### Crystals that contain gallium and their Poisson's ratio, bulk modulus and Young's modulus

The Poisson's ratio, bulk modulus and Young's modulus given here for 14 crystals that contain gallium are calculated values, obtained with PET-OMat-S in UPET.

```
crystal	structure	Poisson's ratio	bulk modulus (GPa)	Young's modulus (GPa)
Ga4In2As3P3	P3m1	0.26	60.0	85
GaCu6Sn	P-6m2	0.34	113.3	108
Cs2RbGa9	I-4m2	0.20	28.6	52
ScZr5GaTe2	Amm2	0.29	101.0	125
Al5Ga2InAs2P6	P1	0.26	72.9	105
AlGa4P3N2	R3m	0.26	96.0	137
BaGa2	P6/mmm	0.24	32.6	51
Ga12Mo	Im-3	0.13	9.4	21
GaAgTe2	I-42d	0.33	39.9	42
Ga3InP4	P-43m	0.25	68.9	104
GaAlSb2	R3m	0.25	47.9	73
AlGaFe4O8	F-43m	0.29	143.7	180
GaInS3	R3c	0.38	67.1	49
Ga4Sb3P	P-43m	0.24	49.8	76
```

A general tendency is observed for the Young's modulus and the bulk modulus to rise together. An exception is formed by GaAlSb2 and GaInS3: GaAlSb2 has the higher Young's modulus (73 GPa against 49 GPa), yet its bulk modulus is lower (47.9 GPa against 67.1 GPa). Among the crystals listed, AlGaFe4O8 has the highest Young's modulus, at 180 GPa, and Ga12Mo the lowest, at 21 GPa.